## Band gap, electron affinity and ionisation energy for a set of films with (11-20) faces

Listed below are the band gap, electron affinity and ionisation energy of 7 films with (11-20) faces. All values were obtained from calculations with BLYP in SIESTA. Prior to these calculations, all structures were relaxed with r2SCAN.

| crystal | crystal structure | film | band gap (eV) | electron affinity (eV) | ionisation energy (eV) |
|---|---|---|---|---|---|
| NaNbO3(11-20) | R3c | 5.5 Å | 3.300 | 2.10 | 5.396 |
| NaYS2(11-20) | R-3m | 4.0 Å | 3.126 | 2.02 | 5.150 |
| GaAlAs2(11-20) | R3m | 8.0 Å | 1.309 | 3.55 | 4.861 |
| Si6GeC(11-20) | R3m | 3.7 Å | 0.566 | 3.91 | 4.477 |
| SnPb4Te3S2(11-20) | R-3m | 8.8 Å | 1.056 | 3.19 | 4.248 |
| AlGa2In2Sb5(11-20) | R3m | 9.0 Å | 0.802 | 3.43 | 4.232 |
| NaCrS2(11-20) | R-3m | 7.1 Å | 0.173 | 3.58 | 3.758 |

Of the crystals listed, NaNbO3(11-20) has the largest band gap, at 3.300 eV, and NaCrS2(11-20) the smallest, at 0.173 eV. For most entries, a higher ionisation energy is accompanied by a larger band gap. An exception is found in Si6GeC(11-20) and SnPb4Te3S2(11-20): Si6GeC(11-20) has the higher ionisation energy of the two (4.477 eV against 4.248 eV), yet its band gap is smaller than that of SnPb4Te3S2(11-20) (0.566 eV against 1.056 eV). For the 3 crystals that contain sodium, the mean band gap is 2.200 eV. For the remaining crystals it is 0.933 eV.